**Calculated band gaps for crystals that contain cadmium**

The rows hold 13 crystals that contain cadmium. Their band gaps are calculated values, obtained with PBE0@PBE in GPAW. PBEsol was used for the relaxation that preceded these calculations. Mean atomic mass comes from the formula alone, not from the calculations.

```
crystal         structure  band gap (eV)  mean atomic mass (u)
ZnCdF4               Cmmm            6.1                 42.30
ZnAl3GaCdO8           R3m            5.3                 32.60
CdTeO4             Pmn2_1            3.6                 50.67
CdSnO3                R-3            3.4                 55.82
ZnCd2S3                C2            3.1                 64.40
Mg3Zn6Cd3Se8S4         Cm            2.9                 65.10
MgZnCd2Te4            I-4            2.7                103.11
Mg2ZnCdTe4           P3m1            2.7                 92.10
MgZnCd2Te2Se2          P1            2.6                 90.96
Zn4CdSe5              R3m            2.6                 76.88
ZnCdSe2             P-4m2            2.5                 83.93
Zn3Cd3Te5Se            Cm            1.8                104.20
CdHg2Te3               C2            1.4                149.40
```

Crystals with a higher mean atomic mass tend to have a smaller band gap. MgZnCd2Te4 breaks the tendency. With 103.11 u, its mean atomic mass is higher than the 83.93 u of ZnCdSe2. Its band gap of 2.7 eV is larger than the 2.5 eV of ZnCdSe2. The band gap of ZnCdF4 is the largest here, at 6.1 eV. That of CdHg2Te3 is the smallest, at 1.4 eV.